Each row is one of 12 point defects in crystals that contain aluminium, with its change in volume per atom and distance to the site's neighbours as calculated with r2SCAN+D3(BJ)-ATM in the unnamed code.

\begin{tabular}{lrrrr}
\hline
crystal & crystal structure & defect & change in volume (\%) & mean distance to neighbours (Å) \\
\hline
Al2Ga2As3P & P-4m2 & C-doped, cell of 32 atoms & -3.416 & 2.01 \\
TiAl3 & I4/mmm & 12.5\% V & -0.897 & 2.76 \\
Al5GaAs2P4 & P3m1 & 5\% Zn & -0.141 & 2.41 \\
ZnAl2O4 & spinel & Cu-doped, cell of 56 atoms & -0.001 & 1.95 \\
Al4Se3S & P3m1 & Cd-doped, cell of 32 atoms & 0.558 & 2.56 \\
Al3Ga5N8 & P3m1 & Ge-doped, cell of 48 atoms & 0.799 & 1.90 \\
Ti3Ta3Al2C4 & P3m1 & 16.7\% Ag & 0.867 & 2.43 \\
Ti4AlN3 & P6\_3/mmc & 25\% In & 1.204 & 2.97 \\
Al2GaAs2P & Cm & 16.7\% Te & 1.768 & 2.67 \\
LaAlO3 & R-3c & Ru-doped, cell of 40 atoms & 2.108 & 2.01 \\
AlGaInP3 & C222\_1 & Sn-doped, cell of 24 atoms & 2.248 & 2.56 \\
AlIn2N3 & Cm & 16.7\% Si & 10.668 & 2.45 \\
\hline
\end{tabular}

There is no obvious connection in this table between the change in volume per atom of a crystal and its distance to the site's neighbours.